# Calculated volume per atom, lattice parameter c and minimum direct gap of crystals of space group R-3

With PBE+D3(BJ) in CP2K, the volume per atom, lattice parameter c and minimum direct gap were calculated for 6 crystals of space group R-3. The table collects the results. No calculation is needed for the mean atomic mass, which follows from the formula alone.

<table>
<tr><th>crystal</th><th>volume per atom (Å³)</th><th>mean atomic mass (u)</th><th>c (Å)</th><th>minimum direct gap (eV)</th></tr>
<tr><td>MgSiO3</td><td>8.997</td><td>20</td><td>13.651</td><td>5.89</td></tr>
<tr><td>Al2O3</td><td>9.009</td><td>20</td><td>13.412</td><td>5.86</td></tr>
<tr><td>MgGeO3</td><td>10.092</td><td>29</td><td>13.854</td><td>3.59</td></tr>
<tr><td>MgSnO3</td><td>11.736</td><td>38</td><td>14.188</td><td>2.49</td></tr>
<tr><td>GaInO3</td><td>11.554</td><td>47</td><td>14.238</td><td>1.63</td></tr>
<tr><td>CdSnO3</td><td>13.492</td><td>56</td><td>15.107</td><td>0.99</td></tr>
</table>

Of all entries, CdSnO3 has the largest lattice parameter c (15.107 Å) and Al2O3 the smallest (13.412 Å). On the whole, lattice parameter c follows mean atomic mass: where the mean atomic mass is higher, the lattice parameter c tends to be larger.